# Calculated distance to the site's neighbours and change in volume per atom for point defects in crystals that contain molybdenum

For each of 10 point defects in crystals that contain molybdenum, the table gives the distance to the site's neighbours and change in volume per atom as calculated with EAM in LAMMPS.

```
crystal,crystal structure,defect,mean distance to neighbours (Å),change in volume (%)
WMo3,Cmmm,3.7% Ta,2.7379,0.323
TaWMo2,Cmm2,25% Ti,2.7760,-0.148
Mo,bcc,3.12% Fe,2.6909,-0.677
WMo,Pmmm,25% Zr,2.8003,3.170
TaW3Mo2,Cm,25% Zr,2.7818,0.653
PtMo3,Pm-3n,"Cu-doped, cell of 32 atoms",2.7992,-0.495
W5Mo,Cmmm,20% Ta,2.7795,1.865
TaMo,Cmmm,12.5% Fe,2.7266,-1.634
W7Mo,P-4m2,3.57% Zr,3.0028,0.679
NiMo,P4/mmm,"25% W, +1.6% biaxial strain in the (001) plane",2.6556,-0.951
```

Where the distance to the site's neighbours is larger, the change in volume per atom is mostly larger too. Compare Cu-doped PtMo3 with WMo3 with 3.7% Ta: the distance to the site's neighbours is 2.7992 Å against 2.7379 Å, so larger for Cu-doped PtMo3, while the change in volume per atom of Cu-doped PtMo3 is smaller, -0.495 % against 0.323 %.

With distance to the site's neighbours values of 2.7379 Å and 2.7266 Å, WMo3 with 3.7% Ta and TaMo with 12.5% Fe are nearly matched, while their change in volume per atom values of 0.323 % and -1.634 % are not. Crystals that contain tungsten (6 in the table) average 1.090 % in change in volume per atom, and the rest -0.939 %. WMo with 25% Zr has the largest change in volume per atom (3.170 %), while TaMo with 12.5% Fe has the smallest change in volume per atom (-1.634 %).